**Calculated formation energy, minimum optical phonon frequency and mean nearest-neighbour distance of crystals of 5 elements**

Below are formation energy, minimum optical phonon frequency and mean nearest-neighbour distance for 10 crystals of 5 elements. These are calculated values, obtained with SevenNet-0+D3(BJ) in SevenNet 0.13.0. Mean atomic masses are given from the formula and are not calculation results.

| crystal | structure | mean atomic mass (u) | formation energy (eV/atom) | min. optical phonon at Γ (cm⁻¹) | mean nearest-neighbour distance (Å) |
|---|---|---|---|---|---|
| SrZr2Nb2Pb2O12 | R-3m | 56 | −2.6071 | −146.94 | 2.15 |
| BaSr2MgSn2O8 | P-3m1 | 50 | −2.3695 | −140.36 | 2.08 |
| ZrHfTiGeO8 | I-4 | 43 | −3.0056 | 122.59 | 1.88 |
| LaYAlGaO6 | R3 | 42 | −3.1126 | 54.76 | 2.00 |
| BaMgAg2P2O8 | P-3m1 | 41 | −2.2015 | −129.52 | 1.81 |
| Rb2BaMgP2O8 | P-3m1 | 37 | −2.6373 | 17.99 | 1.86 |
| BaSr2MgSi2O8 | P-3m1 | 37 | −3.1328 | 44.38 | 1.86 |
| RbCdHCO3 | P-6m2 | 37 | −1.1814 | −183.95 | 1.69 |
| K2BaMgP2O8 | P-3m1 | 31 | −2.7096 | 60.79 | 1.84 |
| BaLi2MgP2O8 | P-3m1 | 26 | −2.6568 | −188.02 | 1.72 |

SrZr2Nb2Pb2O12 has the largest mean nearest-neighbour distance in the table, at 2.15 Å. RbCdHCO3 has the smallest, at 1.69 Å. Where the mean nearest-neighbour distance is larger, the mean atomic mass is mostly higher too. Compare Rb2BaMgP2O8 with BaMgAg2P2O8. The mean nearest-neighbour distance is 1.86 Å for Rb2BaMgP2O8 and 1.81 Å for BaMgAg2P2O8. The mean atomic mass is 37 u for Rb2BaMgP2O8 and 41 u for BaMgAg2P2O8, so Rb2BaMgP2O8 has the lower mean atomic mass despite its larger mean nearest-neighbour distance. Negative values in the table stand for imaginary phonon frequencies. An imaginary frequency means that the structure is not stable in this form.